This table gives calculated values of maximum shift of a host atom and defect formation energy for 7 hydrogen interstitials. The calculations were done with PET-OMat-S in UPET.

```
crystal   crystal structure                            defect  max. shift of a host atom (Å)  defect formation energy (eV)
TaMoC2                P-6m2  H interstitial, cell of 37 atoms                            0.1                           0.0
LaSb2                  Cmce  H interstitial, cell of 25 atoms                            0.5                           0.4
NbAlCo2             Heusler  H interstitial, cell of 33 atoms                            0.1                           0.4
CdO               rock salt  H interstitial, cell of 33 atoms                            0.2                           0.4
InN               rock salt  H interstitial, cell of 33 atoms                            0.3                           0.6
Al2InAs3               P3m1  H interstitial, cell of 55 atoms                            0.6                           1.1
AlP                wurtzite  H interstitial, cell of 37 atoms                            0.7                           1.4
```

As a rule, crystals with a higher defect formation energy also have a larger maximum shift of a host atom, though there are exceptions. Compare the H interstitial in InN with the H interstitial in LaSb2. Although the H interstitial in InN has the higher defect formation energy of the two (0.6 eV and 0.4 eV), its maximum shift of a host atom of 0.3 Å is smaller than the 0.5 Å of the H interstitial in LaSb2. Each defect is neutral, and its energy is given for atoms exchanged with the pure elements.